We calculate the band gaps of 9 crystals of four elements with TPSS in Quantum ESPRESSO, and the table below gives the results. We relax the crystal structures with r2SCAN before these calculations. The column of mean atomic masses needs no calculation, since the formula fixes it.

<table>
<tr><th>crystal</th><th>band gap (eV)</th><th>mean atomic mass (u)</th></tr>
<tr><td>Rb12IBr10Cl (C2/m)</td><td>4.101</td><td>82.8</td></tr>
<tr><td>Zr2Hf2CN3 (P3m1)</td><td>0.000</td><td>74.2</td></tr>
<tr><td>TaNb4CN4 (P3m1)</td><td>0.000</td><td>62.1</td></tr>
<tr><td>BaSrNb2O6 (P4/mmm)</td><td>0.000</td><td>50.7</td></tr>
<tr><td>Ba3AlPO7 (P6_3mc)</td><td>3.835</td><td>48.5</td></tr>
<tr><td>La2MgTiO6 (P4/mmm)</td><td>2.058</td><td>44.6</td></tr>
<tr><td>ZrTi3Nb2N6 (P3m1)</td><td>0.000</td><td>42.1</td></tr>
<tr><td>Y2ScAlN4 (P2/m)</td><td>0.304</td><td>38.2</td></tr>
<tr><td>K2LiVS4 (Fddd)</td><td>1.716</td><td>33.0</td></tr>
</table>

Averaged over the 4 crystals that contain nitrogen, the band gap is 0.076 eV, against 2.342 eV for the remaining crystals. No clear tendency connects band gap and mean atomic mass in the table. These calculations leave open whether every crystal here can be made. Some of them exist only on paper.